### Table of elastic constant C12, minimum direct gap and elastic constant C11 for crystals that contain boron

For 9 crystals that contain boron, the elastic constant C12, minimum direct gap and elastic constant C11 were calculated with PBEsol using VASP and are given below.

| crystal | structure | C12 (GPa) | minimum direct gap (eV) | C11 (GPa) |
|---|---|---|---|---|
| NaBO2 | I-42d | 70 | 6.333 | 326.0 |
| MgHfB2O6 | R-3 | 100 | 5.073 | 321.5 |
| B6PN5 | R3 | 131 | 3.770 | 754.2 |
| Sr2BIN2 | R-3m | 36 | 2.958 | 80.5 |
| Sr2BN2Cl | R-3m | 41 | 2.929 | 86.6 |
| BAs | wurtzite | 59 | 2.130 | 332.1 |
| AlB2P3 | I-4m2 | 34 | 0.578 | 270.7 |
| AlB2As3 | I-4m2 | 29 | 0.552 | 222.7 |
| Ga2InB2P5 | I-4m2 | 37 | 0.364 | 192.4 |

In most cases, the elastic constant C12 is higher where the minimum direct gap is larger. An exception is formed by NaBO2 and B6PN5: NaBO2 has the larger minimum direct gap (6.333 eV against 3.770 eV), yet its elastic constant C12 is lower (70 GPa against 131 GPa). The highest elastic constant C12 in the table is found for B6PN5 (131 GPa), the lowest for AlB2As3 (29 GPa).